The table below lists the change in volume per atom and distance to the site's neighbours of 10 point defects in crystals that contain iridium, all calculated with MACE-MPA-0 in MACE 0.3.16.

\begin{tabular}{lrrrr}
\hline
crystal & crystal structure & defect & change in volume (\%) & mean distance to neighbours (Å) \\
\hline
Ta2NbIr & Heusler & 12.5\% Pd & 0.0 & 2.822 \\
Na2IrO3 & C2/m & 25\% Al & -2.7 & 1.984 \\
Al4NiPtIrRu & Pmmm & Au-doped, cell of 32 atoms & 0.6 & 2.829 \\
Al2Co3Ir3 & P-6m2 & 16.7\% Ni & 0.0 & 2.646 \\
ThIr2 & cubic Laves & La-doped, cell of 24 atoms & 0.1 & 3.240 \\
Ni2PtIrSi4 & Pm & 6.25\% Ge & 0.7 & 2.474 \\
PdIr5 & P-3m1 & 25\% Pt & 0.1 & 2.758 \\
Al2CoIr & P4/mmm & 25\% Au & 4.2 & 2.632 \\
RhIr3O8 & Cmmm & N-doped, cell of 24 atoms & 0.2 & 1.949 \\
Co3IrSi4 & R3 & 25\% Ge & 3.3 & 2.642 \\
\hline
\end{tabular}

Within this table, the distance to the site's neighbours and the change in volume per atom show no clear relation to each other. Al2Co3Ir3 with 16.7% Ni and Co3IrSi4 with 25% Ge differ little in distance to the site's neighbours, at 2.646 Å and 2.642 Å, but clearly in change in volume per atom, at 0.0 % and 3.3 %.